Calculations with PET-OMat-S in UPET provided the mean nearest-neighbour distance and surface energy of 10 films with (110) faces, which are summarized in the table below.

| crystal | crystal structure | film | mean nearest-neighbour distance (Å) | surface energy (J/m²) |
|---|---|---|---|---|
| ZnNi(110) | P4/mmm | 11.5 Å | 2.49 | 1.589 |
| Si(110) | I4_1/amd | 10.2 Å | 2.46 | 1.091 |
| Fe(110) | fcc | 10.8 Å | 2.44 | 2.636 |
| Al(110) | fcc | 17.0 Å | 2.81 | 0.924 |
| AgGaS2(110) | I-42d | 4.0 Å | 2.29 | 0.276 |
| Pb2SeS(110) | P2/m | 7.4 Å | 2.77 | 0.327 |
| CoNiB2(110) | Amm2 | 6.2 Å | 1.91 | 1.715 |
| MgTe2(110) | Pa-3 | 9.9 Å | 2.83 | 0.376 |
| HfRu(110) | CsCl type | 9.1 Å | 2.74 | 2.180 |
| HfTiSi2Ge2(110) | F222 | 10.9 Å | 2.59 | 1.726 |

The surface energy does not follow the mean nearest-neighbour distance in any evident way for this set of crystals. Of all entries, CoNiB2(110) shows the smallest mean nearest-neighbour distance, 1.91 Å, and MgTe2(110) the largest, 2.83 Å. The mean nearest-neighbour distance is almost equal for Si(110) (2.46 Å) and Fe(110) (2.44 Å), whereas the surface energy is 1.091 J/m² for the former and 2.636 J/m² for the latter.